### Crystals of space group I-4m2: computed elastic constant C12, longitudinal speed of sound and elastic constant C13

For 13 crystals of space group I-4m2, the elastic constant C12, longitudinal speed of sound and elastic constant C13 were calculated with SevenNet-l3i5 using SevenNet 0.13.0, and the results are collected in the following table. No calculation is needed for the mean atomic mass, which is given by the formula.

```
crystal	mean atomic mass (u)	C12 (GPa)	longitudinal speed of sound (km/s)	C13 (GPa)
ZrHf2TaN4	85.65	176.3	5.780	169.89
Hf2NbAlN4	66.61	170.8	6.177	158.47
Zr2HfTiN4	58.10	140.4	7.170	135.32
VInSi2O8	29.16	134.6	7.718	121.25
LuNbSiGeO8	41.38	88.8	7.321	137.38
HfGeO4	52.52	86.6	5.910	130.25
ZrNbSi2O8	30.69	85.3	8.333	151.08
LaTaGe2O8	49.43	60.6	6.158	112.87
ZnCd2S3	64.40	34.8	4.315	51.96
MgCd2Se2S	73.19	27.9	3.988	40.79
Zn5Te4Se	91.63	23.5	3.726	40.22
ZnCd2Te3	112.17	19.8	3.211	32.24
MgHg2Te3	134.71	19.3	2.844	29.45
```

With 176.3 GPa, ZrHf2TaN4 shows the highest elastic constant C12 of the set, whereas MgHg2Te3, at 19.3 GPa, shows the lowest elastic constant C12. On the whole, a higher elastic constant C12 goes with a higher elastic constant C13 in this table. An exception to the tendency is found in VInSi2O8 and ZrNbSi2O8, where the elastic constant C12 is higher for VInSi2O8 (134.6 GPa versus 85.3 GPa) while the elastic constant C13 of VInSi2O8 is lower (121.25 GPa versus 151.08 GPa). A mean elastic constant C12 of 162.5 GPa is found for the 3 crystals that contain nitrogen, compared with 58.1 GPa for the others.